For 20 crystals that contain sulfur, the mean nearest-neighbour distance and density were calculated with PBE, using GPAW, and are listed below. The column of mean atomic mass is derived from the formula alone.

| crystal | structure | mean nearest-neighbour distance (Å) | mean atomic mass (u) | density (g/cm³) |
|---|---|---|---|---|
| CaVS3 | P4mm | 2.372 | 37.44 | 2.731 |
| RbGaS2 | C2/c | 2.610 | 54.83 | 2.976 |
| ScAl3Ga4S12 | R3 | 2.417 | 39.48 | 3.507 |
| ZnGa2S4 | I-42m | 2.336 | 47.58 | 3.653 |
| AlAgS2 | I-42d | 2.354 | 49.74 | 3.807 |
| BaSrZr2S6 | P-6m2 | 2.731 | 59.98 | 3.941 |
| Cr4FeCuS8 | F-43m | 2.309 | 41.70 | 4.008 |
| Ba3SrS4 | Pm-3m | 3.181 | 78.48 | 4.048 |
| Li2ScBiS4 | C2/m | 2.635 | 49.51 | 4.104 |
| Sc2SnTe2S2 | I-4m2 | 2.707 | 75.42 | 4.666 |
| TiTl2As2S6 | P-3 | 2.473 | 72.62 | 4.750 |
| GaCuSeS | Pmm2 | 2.353 | 61.08 | 4.818 |
| In4Se2SI | Cm | 2.782 | 97.02 | 5.009 |
| TiW2SnS8 | C2/m | 2.437 | 65.89 | 5.162 |
| ZrHf2TiS8 | P-42m | 2.472 | 62.71 | 5.194 |
| Cd3HgSe2S2 | Pm | 2.601 | 94.99 | 5.638 |
| CdPb2S3 | P-3m1 | 2.898 | 103.83 | 6.972 |
| HgS | P6_3mc | 2.600 | 116.33 | 7.130 |
| Re3MoTe4S4 | R3m | 2.504 | 107.77 | 8.126 |
| Ta3S2 | Aem2 | 2.490 | 121.39 | 10.909 |

The density ranges from 2.731 g/cm³ for CaVS3 to 10.909 g/cm³ for Ta3S2. As a tendency, the crystals with the higher mean atomic masses also have the higher densities. RbGaS2 and Cr4FeCuS8 depart from this tendency. The mean atomic mass of RbGaS2 is higher (54.83 u against 41.70 u), but its density is lower (2.976 g/cm³ against 4.008 g/cm³). Although the atoms of RbGaS2 are heavier than those of Cr4FeCuS8, RbGaS2 is the less dense crystal. The reason is the volume per atom, 30.593 Å³ for RbGaS2 and 17.277 Å³ for Cr4FeCuS8. Density is mean atomic mass divided by this volume.